The following values of maximum atomic spin moment and maximum gap near the Fermi level were calculated for 7 selenium-doped crystals with HSE06, using VASP. The geometries used here had been relaxed with r2SCAN.

| crystal | crystal structure | defect | max. spin moment of an atom (μB) | max. gap near the Fermi level (eV) |
|---|---|---|---|---|
| SrF2 | fluorite | Se-doped, cell of 24 atoms | 0.5 | 4.43 |
| ScAlN2 | P3m1 | Se-doped, cell of 36 atoms | 0.1 | 3.48 |
| MgCN2 | R-3m | Se-doped, cell of 64 atoms | 0.3 | 3.19 |
| MnH4Cl2O2 | C2/m | Se-doped, cell of 36 atoms | 4.6 | 2.32 |
| ZnI2 | – | Se-doped, sheet, cell of 36 atoms | 0.5 | 2.21 |
| CuBC4N4 | P-43m | Se-doped, cell of 40 atoms | 0.4 | 2.02 |
| BN | wurtzite | Se-doped, cell of 48 atoms | 0.4 | 1.82 |

At 4.6 μB, the maximum atomic spin moment of Se-doped MnH4Cl2O2 is the largest in the set. That of Se-doped ScAlN2, 0.1 μB, is the smallest. The maximum gap near the Fermi level and the maximum atomic spin moment show no clear relation in this table. The mean maximum atomic spin moment is 0.3 μB among the 4 crystals that contain nitrogen and 1.9 μB among the others.